The table below lists the distance to the site's neighbours and change in volume per atom of 6 silicon-doped crystals. All values were calculated with r2SCAN in VASP.

| crystal | crystal structure | defect | mean distance to neighbours (Å) | change in volume (%) |
|---|---|---|---|---|
| In4SbP3 | P-43m | Si-doped, cell of 32 atoms | 2.543 | -1.62 |
| AlBN2 | R3m | Si-doped, cell of 32 atoms | 2.031 | 5.87 |
| AlIn5N6 | P3m1 | Si-doped, cell of 36 atoms | 2.475 | 3.51 |
| AlP | wurtzite | Si-doped, cell of 36 atoms | 2.430 | 0.77 |
| Al3GaBiSb3 | Pmm2 | Si-doped, cell of 32 atoms | 2.666 | 0.70 |
| GaSb | wurtzite | Si-doped, cell of 36 atoms | 2.638 | 0.70 |

- Among the crystals in the table, Si-doped Al3GaBiSb3 has the largest distance to the site's neighbours (2.666 Å) and Si-doped AlBN2 has the smallest distance to the site's neighbours (2.031 Å).
- Looking down the table, one sees that the distance to the site's neighbours mostly runs opposite to the change in volume per atom: crystals with a larger change in volume per atom usually have a smaller distance to the site's neighbours.
- Si-doped Al3GaBiSb3 is an exception to this trend: its change in volume per atom is larger than that of Si-doped In4SbP3 (0.70 % against -1.62 %), yet its distance to the site's neighbours is larger (2.666 Å against 2.543 Å).
- The mean distance to the site's neighbours is 2.616 Å for the 3 crystals that contain antimony and 2.312 Å for all other entries.